## Isotopically pure lattice thermal conductivity at 300 K and entropy at 298 K of crystals that contain arsenic

Here we give the isotopically pure lattice thermal conductivity at 300 K and entropy at 298 K of 13 crystals that contain arsenic. The values come from PET-OMAD-S calculations in UPET.

| crystal | structure | lattice thermal conductivity at 300 K, single isotopes (W/(m K)) | entropy at 298 K (J/(K·mol of atoms)) |
|---|---|---|---|
| AlAs | wurtzite | 57.15 | 28.46 |
| Al3As2P | I-4m2 | 41.03 | 26.09 |
| Al4SbAs3 | I-42m | 36.48 | 29.59 |
| Ga3AsP2 | P3m1 | 33.80 | 29.29 |
| Al2GaAs3 | I-4m2 | 33.09 | 30.11 |
| GaAlAs2 | P3m1 | 30.45 | 31.33 |
| Al2InAs3 | Imm2 | 17.83 | 32.21 |
| Ga3InAs4 | P-43m | 16.86 | 35.50 |
| AlGa2InAs4 | P-4m2 | 14.31 | 34.08 |
| GaIn3As4 | P-43m | 13.06 | 38.22 |
| AlIn2As3 | Imm2 | 12.98 | 35.96 |
| AlIn2As3 | I-4m2 | 12.56 | 35.85 |
| CdGeAs2 | I-42d | 6.15 | 37.89 |

Crystals with a higher entropy at 298 K mostly have a lower isotopically pure lattice thermal conductivity at 300 K. There are exceptions. Compare GaIn3As4 and AlIn2As3 (I-4m2): entropy at 298 K 38.22 J/(K·mol of atoms) and 35.85 J/(K·mol of atoms), isotopically pure lattice thermal conductivity at 300 K 13.06 W/(m K) and 12.56 W/(m K). Here the crystal with the higher entropy at 298 K has the higher isotopically pure lattice thermal conductivity at 300 K, against the trend.